The table below lists the band gap and effective electron mass of 17 crystals that contain oxygen, calculated at the PBEsol+U level with Quantum ESPRESSO. Structural relaxation was carried out separately, with PBEsol, prior to these calculations. The mean atomic mass is derived from the formula, not from the calculations. Whether each of these crystals can actually be prepared is not shown by such calculations, and some of them are purely hypothetical.

```
crystal,band gap (eV),mean atomic mass (u),electron mass (mₑ)
TiC2O6 (C222),2.85,19,2.12
TiSiO4 (F-43m),4.32,23,3.87
MgTiO3 (R3m),2.23,24,0.43
Mg4SiSnO8 (F-43m),3.14,27,0.33
KLaTi2O6 (Fm-3m),1.97,37,0.60
Sr3ZrTi2O9 (P-3m1),2.42,40,0.62
ZnO (wurtzite),1.22,41,0.17
BaSrTi2O6 (R3m),2.38,42,0.83
BaTiO3 (Amm2),2.46,47,0.83
Ba2VGaO6 (Fm-3m),1.57,49,1.63
K2CuAuO4 (Amm2),0.75,50,1.37
ZnCdRh4O8 (F-43m),0.70,51,0.83
Sr4ZrHf2TiO12 (P4/m),2.94,52,0.77
Rb2CuAuO4 (Amm2),0.84,62,1.53
BaZr2PbO6 (Pmm2),3.34,62,0.68
Ba2TiPbO6 (P4mm),0.97,63,0.43
BaHf2PbO6 (Pmm2),3.53,80,0.92
```

The mean atomic mass shows no clear dependence on the band gap in these results. The band gap ranges from 0.70 eV for ZnCdRh4O8 to 4.32 eV for TiSiO4.